## Arsenic-doped crystals: calculated maximum gap near the Fermi level, change in volume per atom and distance to the site's neighbours

Gathered in the table are 12 arsenic-doped crystals, together with their maximum gap near the Fermi level, change in volume per atom and distance to the site's neighbours as calculated with the unnamed plane-wave code using r2SCAN+D3(BJ).

```
crystal       crystal structure                                                                  defect  max. gap near the Fermi level (eV)  change in volume (%)  mean distance to neighbours (Å)
C                      P6_3/mmc                                              As-doped, cell of 72 atoms                                3.20                  2.57                             1.77
Ga3Se2S                    P3m1                                              As-doped, cell of 36 atoms                                0.84                 −0.83                             2.38
ZnS                      P6_3mc                                              As-doped, cell of 36 atoms                                2.30                  0.76                             2.38
AlCuSeS                      Cm  As-doped, −2.25% biaxial strain in the (11-20) plane, cell of 36 atoms                                0.78                 −0.25                             2.40
GaP                    wurtzite                                              As-doped, cell of 48 atoms                                0.85                  0.88                             2.49
WMoS4                        Cm                                              As-doped, cell of 36 atoms                                0.83                 −0.43                             2.53
WMoSe2S2                   P3m1                                              As-doped, cell of 48 atoms                                0.59                 −0.43                             2.54
Ga3In3Te4Se2                 Cm                                              As-doped, cell of 36 atoms                                0.65                 −2.58                             2.54
InTe                        R3m                                              As-doped, cell of 28 atoms                                0.51                 −2.31                             2.62
Pt2Sn3S10                  C2/m                                              As-doped, cell of 45 atoms                                0.88                 −0.61                             2.65
Zr3Se4S2                  P-3m1                                              As-doped, cell of 36 atoms                                0.33                 −0.51                             2.66
Bi2Te2S                    R-3m                                              As-doped, cell of 35 atoms                                0.62                 −0.91                             2.95
```

In most of these crystals a larger maximum gap near the Fermi level is matched by a smaller distance to the site's neighbours, although this holds as a tendency rather than a rule. A counterexample is provided by As-doped Pt2Sn3S10, whose maximum gap near the Fermi level is larger than that of As-doped AlCuSeS (0.88 eV against 0.78 eV) while its distance to the site's neighbours is larger (2.65 Å against 2.40 Å). Of the crystals in the table, As-doped C has the largest maximum gap near the Fermi level, at 3.20 eV, while As-doped Zr3Se4S2 has the smallest, at 0.33 eV.